### Crystals of space group R3c: formation energy and mean nearest-neighbour distance

The values of formation energy and mean nearest-neighbour distance shown here for 12 crystals of space group R3c were obtained from calculations with MACE-MPA-0, run in MACE 0.3.16. The mean atomic mass in the table comes from the formula of each crystal rather than from the calculations.

\begin{tabular}{lrrr}
\hline
crystal & formation energy (eV/atom) & mean nearest-neighbour distance (Å) & mean atomic mass (u) \\
\hline
ScAlO3 & -3.3896 & 1.928 & 24.0 \\
ScInC3N6 & -0.4306 & 1.409 & 25.4 \\
ScGaO3 & -2.8042 & 1.976 & 32.5 \\
YScO3 & -3.6713 & 2.119 & 36.4 \\
SrTiO3 & -3.2985 & 2.046 & 36.7 \\
ScInO3 & -2.6797 & 2.095 & 41.6 \\
ZnSnO3 & -1.6795 & 2.036 & 46.4 \\
YInO3 & -2.6812 & 2.182 & 50.3 \\
NaTaO3 & -2.8124 & 2.056 & 50.4 \\
LiBiO3 & -1.3560 & 2.026 & 52.8 \\
LiTaSe3 & -0.7308 & 2.516 & 85.0 \\
AlBiSe3 & -0.4992 & 2.646 & 94.6 \\
\hline
\end{tabular}

There is a general tendency for a larger mean nearest-neighbour distance to go with a higher mean atomic mass. A departure from this pattern is seen for YScO3 and LiBiO3. Their mean nearest-neighbour distances are 2.119 Å and 2.026 Å, so YScO3 has the larger mean nearest-neighbour distance, but the mean atomic masses are 36.4 u and 52.8 u, so the mean atomic mass of YScO3 is lower. In the series ScAlO3 1.928 Å, ScGaO3 1.976 Å, ScInO3 2.095 Å, only one element changes, moving down a group of the periodic table, and the mean nearest-neighbour distance rises at each step.